The electron affinity, ionisation energy and band gap of films that contain zinc

For 9 films that contain zinc I calculated the electron affinity, ionisation energy and band gap with revTPSS, running the calculations in VASP 6.6.1. The results are in the table that follows. The geometries were fixed in advance by a relaxation with PBEsol, and these calculations used them as they were.

| crystal | crystal structure | film | electron affinity (eV) | ionisation energy (eV) | band gap (eV) |
|---|---|---|---|---|---|
| ZnS(11-20) | wurtzite | 11.3 Å | 3.34 | 6.16 | 2.812 |
| Zn2SeS(11-20) | P3m1 | 7.8 Å | 3.36 | 6.05 | 2.687 |
| Ba2ZnO3(001) | C2/c | 12.4 Å | 1.48 | 4.07 | 2.592 |
| Zn3Cd2Se2S3(11-20) | R3m | 8.0 Å | 3.81 | 6.03 | 2.220 |
| BaZnSO(100) | Cmcm | 7.8 Å | 2.30 | 4.52 | 2.217 |
| ZnSe(110) | – | 8 Å, Se at the surface | 3.57 | 5.74 | 2.171 |
| ZnP2(001) | – | 14 Å, P at the surface | 3.47 | 5.03 | 1.560 |
| ZnSn2O5(001) | Cmcm | 10.3 Å | 5.60 | 6.60 | 0.997 |
| Zn5Se3O2(110) | – | 10 Å, O at the surface | 4.62 | 5.22 | 0.596 |

I find the largest band gap for ZnS(11-20), 2.812 eV, and the smallest for Zn5Se3O2(110), 0.596 eV. Crystals with a larger band gap mostly have a smaller electron affinity. Compare ZnS(11-20) with Ba2ZnO3(001). Although ZnS(11-20) has the larger band gap, 2.812 eV against 2.592 eV, its electron affinity of 3.34 eV is larger than that of Ba2ZnO3(001), 1.48 eV. The mean band gap is 2.484 eV for the 4 crystals that contain sulfur and 1.583 eV for all other crystals here.